# Calculated transverse speed of sound, volume per atom, Poisson's ratio and minimum optical phonon frequency of crystals of space group C2

Using UPET, the transverse speed of sound, volume per atom, Poisson's ratio and minimum optical phonon frequency of 10 crystals of space group C2 were calculated with PET-OMAD-S. The results are set out in the table below.

```
crystal      transverse speed of sound (km/s)  volume per atom (Å³)  Poisson's ratio  min. optical phonon at Γ (cm⁻¹)
ZrHf3Ta2N6                              3.300                  11.1           0.2672                            116.5
Cu2NCl                                  1.436                  14.1           0.4429                             93.8
TiMoSi2Ge2                              3.958                  14.3           0.2214                            137.7
Nb6As5P                                 3.147                  16.9           0.2899                            105.0
Cu2IN                                   1.454                  19.3           0.4243                             29.7
TaSi5Ge6                                2.384                  22.0           0.3406                             59.5
Zn4SiSn3As8                             2.332                  24.1           0.2882                             43.3
Zn4SiPb3As8                             1.945                  25.0           0.3110                             30.5
Ga4Te3Se3                               1.810                  27.6           0.2161                             41.8
Hg6TeSe3S2                              1.291                  28.5           0.3781                             15.1
```

By and large, the volume per atom falls as the minimum optical phonon frequency rises in this table, so that a higher minimum optical phonon frequency usually means a smaller volume per atom. Compare Zn4SiSn3As8 with Cu2IN. The minimum optical phonon frequency of Zn4SiSn3As8 is 43.3 cm⁻¹, that of Cu2IN 29.7 cm⁻¹, and yet the volume per atom of Zn4SiSn3As8 (24.1 Å³) is larger than that of Cu2IN (19.3 Å³).